Maximum zone-centre phonon frequency without LO shift, Young's modulus and Debye temperature calculated for crystals of space group Cmmm

Using MACE, the maximum zone-centre phonon frequency without LO shift, Young's modulus and Debye temperature were calculated at the MACE-MPA-0 level for 13 crystals of space group Cmmm, and the values are summarised in the following table.

```
crystal	max. phonon at Γ, no LO shift (cm⁻¹)	Young's modulus (GPa)	elastic Debye temperature (K)
ZrNbNi4Si4	477	213.56	494.02
Ga3Ru5	214	209.89	376.26
NbW3	219	331.94	363.94
CoNi3	283	272.69	514.92
MnFe3Co2	262	218.63	474.94
NbAl6W	368	248.47	543.24
MoTe2O9	820	222.09	597.19
NbMo	226	206.82	373.28
LiZr2InNi	414	75.77	268.41
Mg5CuO6	507	240.92	760.28
TiNbS4	361	97.69	390.20
Ti3NbN4	585	360.66	741.79
TiMo	230	146.11	356.41
```

MoTe2O9 shows the highest maximum zone-centre phonon frequency without LO shift (820 cm⁻¹) and Ga3Ru5 the lowest (214 cm⁻¹). The Debye temperature and the maximum zone-centre phonon frequency without LO shift broadly increase together across the table. Ga3Ru5 and LiZr2InNi depart from this pattern: with 376.26 K against 268.41 K, Ga3Ru5 has the higher Debye temperature, yet its maximum zone-centre phonon frequency without LO shift of 214 cm⁻¹ is lower than the 414 cm⁻¹ found for LiZr2InNi.